Below are 10 point defects in crystals that contain boron. For each, the table gives outward shift of the neighbours and defect formation energy as calculated with PET-MAD-S 1.6 in UPET.

```
crystal,crystal structure,defect,mean outward shift of neighbours (Å),defect formation energy (eV)
Ta3B2,P4/mbm,"Ta vacancy (12-fold site), cell of 29 atoms",-0.007,1.4
ZrB2,P6/mmm,"Zr vacancy, cell of 23 atoms",-0.017,1.9
LaB5C,P4mm,"La vacancy, cell of 55 atoms",-0.013,2.3
GaCu2BSe4,I-4,"Ga vacancy, cell of 31 atoms",-0.130,2.3
PtRh5B6,R32,"Rh vacancy (site 1 of 2), cell of 23 atoms",0.095,2.5
WB2,P6_3/mmc,"B vacancy (site 1 of 3), cell of 47 atoms",0.010,2.6
Ga3BSbP3,P3m1,"P-on-Ga antisite (site 2 of 3), cell of 32 atoms",-0.043,2.7
NbWB4,P-6m2,"B vacancy (site 2 of 6), cell of 47 atoms",0.070,2.9
ThTiB4,Cmmm,"Ti vacancy, cell of 23 atoms",0.037,3.4
OsB2,Pmmn,"Os vacancy, cell of 23 atoms",-0.057,3.8
```

The outward shift of the neighbours of the Rh vacancy in PtRh5B6 is 0.095 Å, the largest here. The outward shift of the neighbours of the Ga vacancy in GaCu2BSe4 is -0.130 Å, the smallest here. Defect formation energy says little about outward shift of the neighbours in this set. No clear pattern shows.